Each row of the table is one of 10 films with (11-20) faces. The columns hold ionisation energy, band gap and electron affinity, and these were computed in SIESTA with PBEsol. The atomic positions and cell shapes had already been relaxed with PBE. The present calculations start from those structures.

```
crystal             crystal structure    film  ionisation energy (eV)  band gap (eV)  electron affinity (eV)
Ga4As3P(11-20)                    R3m   6.0 Å                     5.1           0.36                    4.72
Rb2LiFeF6(11-20)                P-3m1  12.1 Å                     5.7           0.93                    4.81
MgZrN2(11-20)                    R-3m   8.0 Å                     3.5           0.73                    2.77
CsKPtBr3Cl3(11-20)                R3m   7.5 Å                     6.5           1.74                    4.74
SnGeSiC(11-20)                    R3m   3.8 Å                     4.8           0.81                    4.01
ZnAlInO4(11-20)                   R3m   6.6 Å                     6.2           1.73                    4.47
Ge2SnTe2Se(11-20)                P3m1   6.3 Å                     4.9           0.66                    4.27
KSbO3(11-20)                      R-3   8.2 Å                     6.0           2.09                    3.88
AuGe2SbTe5(11-20)                P3m1   8.6 Å                     4.6           0.33                    4.30
Ga5SbAs4(11-20)                   R3m   4.1 Å                     5.1           1.47                    3.64
```

The ionisation energy is highest for CsKPtBr3Cl3(11-20) (6.5 eV) and lowest for MgZrN2(11-20) (3.5 eV). For most crystals here, the ionisation energy and the band gap change in the same direction. A higher ionisation energy usually comes with a larger band gap. Not every pair fits. Compare Ga4As3P(11-20) (ionisation energy 5.1 eV, band gap 0.36 eV) with SnGeSiC(11-20) (ionisation energy 4.8 eV, band gap 0.81 eV). The ionisation energy is higher for Ga4As3P(11-20), and yet the band gap is smaller.